Crystals that contain ruthenium: density of states near the Fermi level and mean nearest-neighbour distance

For 13 crystals that contain ruthenium, the density of states near the Fermi level and mean nearest-neighbour distance were calculated with PBEsol using the unnamed code, and the results are given below. The mean atomic mass is taken from the formula, so it is not an output of the calculations.

```json
[
  {"crystal": "RuMo (P4/mmm)", "DOS within 0.2 eV of the Fermi level (states/eV per atom)": 1.1, "mean nearest-neighbour distance (Å)": 2.7191, "mean atomic mass (u)": 98.5},
  {"crystal": "TaNb2Ru3 (P4/mmm)", "DOS within 0.2 eV of the Fermi level (states/eV per atom)": 1.0, "mean nearest-neighbour distance (Å)": 2.6976, "mean atomic mass (u)": 111.7},
  {"crystal": "TiNb2Ru3 (P4/mmm)", "DOS within 0.2 eV of the Fermi level (states/eV per atom)": 0.9, "mean nearest-neighbour distance (Å)": 2.6757, "mean atomic mass (u)": 89.5},
  {"crystal": "AgRu2W (Heusler)", "DOS within 0.2 eV of the Fermi level (states/eV per atom)": 0.9, "mean nearest-neighbour distance (Å)": 2.6704, "mean atomic mass (u)": 123.5},
  {"crystal": "SrRuSe3 (Imma)", "DOS within 0.2 eV of the Fermi level (states/eV per atom)": 0.9, "mean nearest-neighbour distance (Å)": 2.6141, "mean atomic mass (u)": 85.1},
  {"crystal": "Zr2RuSi (P6_3/mmc)", "DOS within 0.2 eV of the Fermi level (states/eV per atom)": 0.8, "mean nearest-neighbour distance (Å)": 2.7091, "mean atomic mass (u)": 77.9},
  {"crystal": "Al3RhRu2 (Cmmm)", "DOS within 0.2 eV of the Fermi level (states/eV per atom)": 0.7, "mean nearest-neighbour distance (Å)": 2.5667, "mean atomic mass (u)": 64.3},
  {"crystal": "Ta3Ru2W (P4/mmm)", "DOS within 0.2 eV of the Fermi level (states/eV per atom)": 0.6, "mean nearest-neighbour distance (Å)": 2.7212, "mean atomic mass (u)": 154.8},
  {"crystal": "Ta2VRu2N5 (P-6m2)", "DOS within 0.2 eV of the Fermi level (states/eV per atom)": 0.6, "mean nearest-neighbour distance (Å)": 2.0934, "mean atomic mass (u)": 68.5},
  {"crystal": "CoNiRuSi6 (Imm2)", "DOS within 0.2 eV of the Fermi level (states/eV per atom)": 0.3, "mean nearest-neighbour distance (Å)": 2.3183, "mean atomic mass (u)": 43.0},
  {"crystal": "Ni3RuSi4 (R3)", "DOS within 0.2 eV of the Fermi level (states/eV per atom)": 0.3, "mean nearest-neighbour distance (Å)": 2.3586, "mean atomic mass (u)": 48.7},
  {"crystal": "Ni3RuSi2Ge2 (Pm)", "DOS within 0.2 eV of the Fermi level (states/eV per atom)": 0.2, "mean nearest-neighbour distance (Å)": 2.3308, "mean atomic mass (u)": 59.8},
  {"crystal": "TiRu2Si (Heusler)", "DOS within 0.2 eV of the Fermi level (states/eV per atom)": 0.0, "mean nearest-neighbour distance (Å)": 2.5709, "mean atomic mass (u)": 69.5}
]
```

The largest mean nearest-neighbour distance belongs to Ta3Ru2W, at 2.7212 Å, while Ta2VRu2N5 has the smallest, at 2.0934 Å. The mean atomic mass and the mean nearest-neighbour distance tend to rise together: a higher mean atomic mass usually goes with a larger mean nearest-neighbour distance. An exception is AgRu2W, whose mean atomic mass of 123.5 u is higher than that of Zr2RuSi (77.9 u), while its mean nearest-neighbour distance, 2.6704 Å, is smaller than that of Zr2RuSi, 2.7091 Å. The tendency also fails for Ta2VRu2N5 and Ni3RuSi4. Although Ta2VRu2N5 has the higher mean atomic mass, 68.5 u against 48.7 u for Ni3RuSi4, its mean nearest-neighbour distance of 2.0934 Å is smaller than that of Ni3RuSi4, which is 2.3586 Å. Ta2VRu2N5 and TiRu2Si have nearly the same mean atomic mass (68.5 u and 69.5 u) but clearly different mean nearest-neighbour distances (2.0934 Å and 2.5709 Å).